### Lattice parameter a and density of crystals with the bcc structure

This table lists the lattice parameter a and density of 11 crystals with the bcc structure. We calculate all values with PBEsol+D3(BJ)+ATM in GPAW 26.7.0.

| crystal | a (Å) | density (g/cm³) |
|---|---|---|
| Ti | 3.159 | 5.04 |
| Sn | 3.673 | 7.96 |
| Sb | 3.679 | 8.12 |
| Fe | 2.781 | 8.62 |
| Ag | 3.191 | 11.03 |
| Bi | 3.853 | 12.13 |
| Pb | 3.831 | 12.24 |
| Pd | 3.061 | 12.32 |
| Au | 3.236 | 19.30 |
| W | 3.134 | 19.84 |
| Pt | 3.098 | 21.79 |

The table's highest density belongs to Pt (21.79 g/cm³), its lowest to Ti (5.04 g/cm³). The lattice parameter a varies without any clear dependence on the density. Pb and Pd have nearly the same density (12.24 g/cm³ and 12.32 g/cm³) but clearly different lattice parameters a (3.831 Å and 3.061 Å).